Crystals of space group P4_2/mnm that contain oxygen: formation energy, effective hole mass, effective electron mass and volume per atom

We calculated the formation energy, effective hole mass, effective electron mass and volume per atom of 7 crystals of space group P4_2/mnm that contain oxygen with PBE, using VASP 6.6.1, and list them in the table.

| crystal | formation energy (eV/atom) | hole mass (mₑ) | electron mass (mₑ) | volume per atom (Å³) |
|---|---|---|---|---|
| CaTa2O6 | −2.970 | 2.649 | 2.05 | 12.92 |
| SnO2 | −1.643 | 1.460 | 0.16 | 12.62 |
| Ta2ZnO6 | −2.537 | 1.984 | 0.95 | 11.85 |
| MgNb2O6 | −2.746 | 2.095 | 1.63 | 11.66 |
| SrLi4B2O6 | −2.454 | 2.198 | 0.59 | 10.97 |
| Li3AgO3 | −1.359 | 1.730 | 1.13 | 10.85 |
| Al2TeO6 | −2.153 | 1.306 | 0.38 | 9.96 |

The highest formation energy belongs to Li3AgO3 (−1.359 eV/atom) and the lowest to CaTa2O6 (−2.970 eV/atom). The effective hole mass and the formation energy largely run against each other: a larger effective hole mass usually comes with a lower formation energy. One exception is Li3AgO3, which has a larger effective hole mass than Al2TeO6 (1.730 mₑ against 1.306 mₑ) but a higher formation energy (−1.359 eV/atom against −2.153 eV/atom).